Crystals that contain cadmium: formation energy, effective electron mass and density

Here are 9 crystals that contain cadmium. For each one the table gives the formation energy, effective electron mass and density. These are calculated values, from r2SCAN runs in GPAW 26.7.0.

```
crystal             formation energy (eV/atom)  electron mass (mₑ)  density (g/cm³)
CdCl2 (rutile)                         -1.3456               0.333              4.0
ZnCdO2 (P3m1)                          -1.3425               0.096              6.3
ZnCd3S4 (Cm)                           -0.8554               0.166              4.6
Zn3CdTe2S2 (Cmm2)                      -0.6941               0.147              5.2
CdTe (zinc blende)                     -0.5647               0.091              5.7
ZnCd2Te3 (Pm)                          -0.5558               0.098              5.7
Cd2Hg2SeS3 (P3m1)                      -0.5174               0.058              6.2
CdHgSeS (P3m1)                         -0.5101               0.043              6.4
Cd4Hg2Te4SeS (C2)                      -0.4769               0.055              6.3
```

Cd4Hg2Te4SeS has the highest formation energy in the table, at -0.4769 eV/atom. CdCl2 has the lowest formation energy, at -1.3456 eV/atom. Crystals with a larger effective electron mass tend to have a lower formation energy. The rule is not strict.

Compare Zn3CdTe2S2 and ZnCdO2. Zn3CdTe2S2 has the larger effective electron mass, 0.147 mₑ against 0.096 mₑ. But its formation energy, -0.6941 eV/atom, is higher than the -1.3425 eV/atom of ZnCdO2. 3 crystals in the table contain selenium. Their mean formation energy is -0.5015 eV/atom. The rest average -0.8930 eV/atom.